### Table: volume per atom and density of crystals that contain barium

Entries: 12 crystals that contain barium. Columns: volume per atom and density, as calculated with PBE in VASP. The mean atomic mass follows directly from the formula and is not a calculated value.

```
crystal          structure  mean atomic mass (u)  volume per atom (Å³)  density (g/cm³)
BaC3              P6_3/mmc                 43.34                  21.2             3.40
BaZr2O5               Cmmm                 49.97                  14.7             5.64
BaZrO2                R-3m                 65.14                  22.9             4.72
Ba2ZnP2           P4_2/mcm                 80.40                  29.6             4.51
BaCaSe3   cubic perovskite                 82.86                  41.0             3.35
Ba3B2                Pm-3m                 86.72                  37.8             3.81
Rb4BaSe3             P-6m2                 89.51                  50.4             2.95
Ba3Al               I4/mmm                109.74                  43.1             4.23
RbBa               WC type                111.40                  74.9             2.47
BaTe                  P4mm                132.47                  39.0             5.64
Ba2W3                Pm-3m                165.24                  28.9             9.51
Ba3Bi2               P-4m2                165.99                  49.6             5.55
```

The volume per atom is largest for RbBa and smallest for BaZr2O5, at 74.9 Å³ and 14.7 Å³. The volume per atom and the mean atomic mass tend to rise together, with some exceptions. The comparison between BaCaSe3 and Ba2W3 breaks the pattern. The volume per atom is 41.0 Å³ for BaCaSe3 and 28.9 Å³ for Ba2W3, but the mean atomic mass of BaCaSe3, 82.86 u, is lower than the 165.24 u found for Ba2W3.